The table below lists the surface energy and band gap of 7 films that contain iodine, all calculated with r2SCAN in GPAW.

| crystal | crystal structure | film | surface energy (J/m²) | band gap (eV) |
|---|---|---|---|---|
| Cu2HgI4(101) | I-42m | 10.8 Å | 0.112 | 1.3 |
| InI(100) | Cmcm | 9.5 Å | 0.136 | 2.0 |
| Ca3H2I4(100) | I4/mmm | 4.5 Å | 0.230 | 3.2 |
| Cd2PI(11-20) | P3m1 | 8.7 Å | 0.259 | 1.7 |
| YTi2S4I(101) | P4/mmm | 12.4 Å | 0.261 | 0.0 |
| Au4IN(100) | I-4m2 | 14.4 Å | 0.474 | 0.0 |
| SrZrPI(11-20) | R3m | 6.0 Å | 0.609 | 0.0 |

A similar surface energy does not guarantee a similar band gap. For Cd2PI(11-20) and YTi2S4I(101), the surface energies are 0.259 J/m² and 0.261 J/m², while the band gaps are 1.7 eV and 0.0 eV. The surface energy and the band gap broadly move in opposite directions: where the surface energy is higher, the band gap is usually smaller. Not every pair follows this pattern. Although Ca3H2I4(100) has a higher surface energy than Cu2HgI4(101), 0.230 J/m² versus 0.112 J/m², its band gap of 3.2 eV is larger than that of Cu2HgI4(101), which is 1.3 eV.